We calculate the distance to the site's neighbours and change in volume per atom of 11 point defects in crystals that contain oxygen with r2SCAN, using VASP 6.6.1, and collect the values in the table below.

| crystal | crystal structure | defect | mean distance to neighbours (Å) | change in volume (%) |
|---|---|---|---|---|
| IrO2 | P4_2/mnm | F-doped, cell of 24 atoms | 2.09 | 1.1 |
| NiMoO4 | P2/c | Al-doped, cell of 24 atoms | 1.92 | -1.8 |
| CO2 | P4_12_12 | 12.5% Sb | 1.99 | 19.9 |
| La2O3 | P-3m1 | 5.56% Si | 2.97 | 4.9 |
| MgCuO2 | P2_1/m | In-doped, cell of 32 atoms | 2.13 | 0.8 |
| HfO2 | rutile | 6.25% F | 2.25 | 1.0 |
| Ba2YCu3O6 | P4/mmm | 8.33% C | 1.58 | 2.2 |
| AlGaCu2O4 | P-3m1 | 12.5% Mg | 1.94 | 1.1 |
| SiO2 | C2 | 4.17% N | 1.68 | 0.8 |
| MnAl2O4 | spinel | Ag-doped, cell of 56 atoms | 2.14 | 0.6 |
| Ba2TaFeO6 | P4/mmm | 16.7% N | 1.83 | -2.0 |

The largest change in volume per atom belongs to CO2 with 12.5% Sb (19.9 %), the smallest to Ba2TaFeO6 with 16.7% N (-2.0 %). The change in volume per atom does not follow the distance to the site's neighbours in any clear way here.